Below are 14 films that contain silicon with their electron affinity and band gap, as calculated using GPAW 26.7.0 with LDA.

| crystal | crystal structure | film | electron affinity (eV) | band gap (eV) |
|---|---|---|---|---|
| In2SiS(11-20) | R3m | 8.5 Å | 4.7 | 0.3 |
| Ge2SiN4(010) | P2_1/m | 4.5 Å | 5.7 | 0.5 |
| SiGe3(10-10) | P6_3mc | 13.6 Å, H-capped | 3.9 | 0.6 |
| SiSn(100) | Pmma | 8.3 Å, H-capped | 3.6 | 1.0 |
| Si2GeSn(100) | Pmma | 4.0 Å, H-capped | 3.7 | 1.1 |
| SiGe2Sn(11-20) | P3m1 | 8.2 Å, H-capped | 3.7 | 1.2 |
| Si3N4(0001) | – | 7 Å, N at the surface | 4.1 | 1.9 |
| Si2Ge3Sn(11-20) | P3m1 | 4.0 Å, H-capped | 2.9 | 2.0 |
| SiGe(110) | zinc blende | 3.9 Å, H-capped | 3.0 | 2.1 |
| Si5Se2O8(001) | – | 9 Å, Se at the surface | 4.5 | 2.2 |
| SiS2(110) | I-42d | 9.5 Å | 4.5 | 2.2 |
| Si4SeO7(110) | – | 12 Å, Se at the surface | 4.3 | 2.4 |
| Si3Ge(11-20) | P3m1 | 3.8 Å, H-capped | 2.9 | 2.8 |
| SiO2(001) | P4_12_12 | 10.3 Å | 4.4 | 3.7 |

Mean electron affinity: 3.5 eV for the 4 crystals that contain tin, 4.2 eV for all others. Band gap and electron affinity do not appear to be related in any clear way here.